We calculated the mean nearest-neighbour distance and band gap of 18 films that contain aluminium with PBEsol, using Quantum ESPRESSO. The values are collected below.

```
crystal          crystal structure                     film  mean nearest-neighbour distance (Å)  band gap (eV)
AlIn2P3(010)                  Imm2                   18.2 Å                                2.422           1.17
AlInO3(010)                     Cc                   12.1 Å                                1.807           2.18
Ti2AlCo4Ag(100)               Cmmm                    9.1 Å                                2.439           0.00
V2Al5(100)                  P4/mbm                    4.5 Å                                2.582           0.00
AlN(11-20)                wurtzite                    9.3 Å                                1.845           2.95
La2AlGaO6(100)                I4/m                    5.4 Å                                1.949           3.32
SrAl2(11-20)                P6/mmm                    9.3 Å                                2.886           0.00
Al3AsP2(100)                     –   8 Å, As at the surface                                2.354           1.21
AlCo(110)                        –   8 Å, Al at the surface                                2.412           0.00
AlInSbN(11-20)                P3m1                    9.7 Å                                2.113           0.00
MnAl12(001)                   Im-3                    3.7 Å                                2.634           0.00
VAlC2(11-20)                P6_3mc                    4.9 Å                                1.872           0.41
AlGa4As5(11-20)                R3m                    6.0 Å                                2.443           0.17
CaLaAlO4(100)                 I4mm                    7.4 Å                                2.041           3.13
Ti3AlSi2(100)                    –  10 Å, Al at the surface                                2.468           0.00
Al4Cu5Ir(010)                 C2/m                    6.0 Å                                2.447           0.00
LiAlF4(110)                  P-43m                   11.7 Å                                1.719           6.50
YAl2InN4(11-20)                R3m                    7.8 Å                                2.043           0.82
```

The mean nearest-neighbour distance mostly runs against the band gap. A crystal whose band gap is larger usually has a smaller mean nearest-neighbour distance. AlGa4As5(11-20) goes against this tendency. Its band gap is larger than that of AlInSbN(11-20) (0.17 eV against 0.00 eV), yet its mean nearest-neighbour distance is larger (2.443 Å against 2.113 Å). The largest mean nearest-neighbour distance in the table belongs to SrAl2(11-20) (2.886 Å), the smallest to LiAlF4(110) (1.719 Å).